Below are 6 crystals of space group Cmmm with their mean nearest-neighbour distance and lattice parameter c. All values were calculated with vdW-DF3-opt2 in Quantum ESPRESSO.

```
crystal  mean nearest-neighbour distance (Å)  c (Å)
NbW                                     2.78   4.56
NbMo                                    2.77   4.50
Zr4CN3                                  2.30   3.26
Hf4CN3                                  2.26   3.21
Ti4CN3                                  2.12   3.00
GaAlN2                                  1.90   3.16
```

The mean nearest-neighbour distance is largest for NbW, at 2.78 Å, and smallest for GaAlN2, at 1.90 Å. Broadly, the larger the lattice parameter c, the larger the mean nearest-neighbour distance, though the rule is not strict.

GaAlN2 goes against this: its lattice parameter c is larger than that of Ti4CN3 (3.16 Å against 3.00 Å), yet its mean nearest-neighbour distance is smaller (1.90 Å against 2.12 Å). The series Ti4CN3 2.12 Å, Zr4CN3 2.30 Å, Hf4CN3 2.26 Å shows no consistent trend in mean nearest-neighbour distance down the group.